Films that contain titanium: electron affinity and ionisation energy

What this table holds is the electron affinity and ionisation energy of 9 films that contain titanium. None of it is measured: every value comes from PBE calculations run in CP2K 2026.2. All crystal structures had been relaxed with LDA before these calculations were run.

```
crystal           crystal structure    film  electron affinity (eV)  ionisation energy (eV)
TiSiO4(010)                    Cmmm   6.2 Å                     6.4                   7.813
HfTiO4(100)                 P-42_1m   9.3 Å                     4.6                   7.631
TiO2(110)                  P4_2/mnm  16.1 Å                     5.5                   7.270
ZrTi3O8(010)                   Cmmm   9.8 Å                     5.4                   6.954
TiZnMoO6(010)                    Cm   7.3 Å                     4.3                   6.876
Cs2TiIBrCl4(100)               I4mm  11.1 Å                     4.8                   6.183
MgTi2O5(001)                   Cmcm  14.8 Å                     3.8                   6.096
SrTiO3(100)                  I4/mcm   5.4 Å                     2.3                   5.534
TiPtGe(110)            half-Heusler   4.2 Å                     4.0                   4.104
```

Looking across the table, a higher ionisation energy tends to come with a larger electron affinity. An exception is HfTiO4(100): its ionisation energy is higher than that of ZrTi3O8(010) (7.631 eV against 6.954 eV), yet its electron affinity is smaller (4.6 eV against 5.4 eV). If you run down the column, TiSiO4(010) has the largest electron affinity at 6.4 eV, and SrTiO3(100) has the smallest at 2.3 eV.